Table of electron affinity, band gap and mean nearest-neighbour distance for films that contain sulfur

The table lists the electron affinity, band gap and mean nearest-neighbour distance of 11 films that contain sulfur, calculated with PBEsol in GPAW 26.7.0.

```
crystal         crystal structure    film  electron affinity (eV)  band gap (eV)  mean nearest-neighbour distance (Å)
BPS4(100)                     I-4   5.3 Å                     3.7           2.19                                 1.93
ScAgS2(11-20)                 R3m   3.7 Å                     3.9           1.92                                 2.43
Zn5SeS4(100)                 Imm2   3.8 Å                     3.3           2.75                                 2.25
ZnGa2S4(101)                I-42m  14.0 Å                     4.4           1.85                                 2.26
Mg2SeS(010)                  Pmmn  10.6 Å                     3.0           2.05                                 2.60
Zn2BeS3(11-20)               P3m1   7.3 Å                     3.2           2.98                                 2.16
AgBi2S3Br(010)             P2_1/m   4.0 Å                     4.0           1.41                                 2.49
Na3PS4(001)                 I-43m  17.3 Å                     3.4           2.30                                 2.35
MgS(001)                rock salt   5.2 Å                     2.5           3.27                                 2.52
GaCuSeS(010)                   Cc  11.5 Å                     4.2           1.07                                 2.29
CdZnS2(11-20)                 R3m   3.9 Å                     3.7           2.38                                 2.30
```

- The electron affinity is largest for ZnGa2S4(101), with 4.4 eV, and smallest for MgS(001), with 2.5 eV.
- On the whole, the electron affinity falls as the band gap rises, though the trend admits exceptions.
- CdZnS2(11-20) has a larger band gap than Mg2SeS(010) (2.38 eV against 2.05 eV), yet its electron affinity is larger, at 3.7 eV against 3.0 eV.